The 12 crystals of space group Fmm2 in the table are listed with their mean nearest-neighbour distance and effective electron mass. These were obtained from calculations with PBEsol in GPAW.

| crystal | mean nearest-neighbour distance (Å) | electron mass (mₑ) |
|---|---|---|
| Al2Ga2BiAs3 | 2.50 | 0.03 |
| Al2In2As3P | 2.46 | 0.08 |
| Zn2Cd2Se3S | 2.43 | 0.09 |
| Al3InSb2As2 | 2.55 | 0.09 |
| Cs2Au2Br3Cl3 | 2.67 | 0.11 |
| Zn2Cd2SeS3 | 2.39 | 0.12 |
| Al2Ga2SbAs3 | 2.48 | 0.13 |
| Cs2Tl2Br3Cl3 | 2.93 | 0.22 |
| Na2Ga2Te3Se | 2.75 | 0.23 |
| Cs2In2Br3Cl3 | 2.88 | 0.25 |
| Al2In2AsP3 | 2.43 | 0.31 |
| LuYCl3F3 | 2.29 | 0.77 |

No clear connection between the effective electron mass and the mean nearest-neighbour distance can be seen here. In the table, Cs2Tl2Br3Cl3 has the largest mean nearest-neighbour distance, at 2.93 Å, and LuYCl3F3 has the smallest mean nearest-neighbour distance, at 2.29 Å.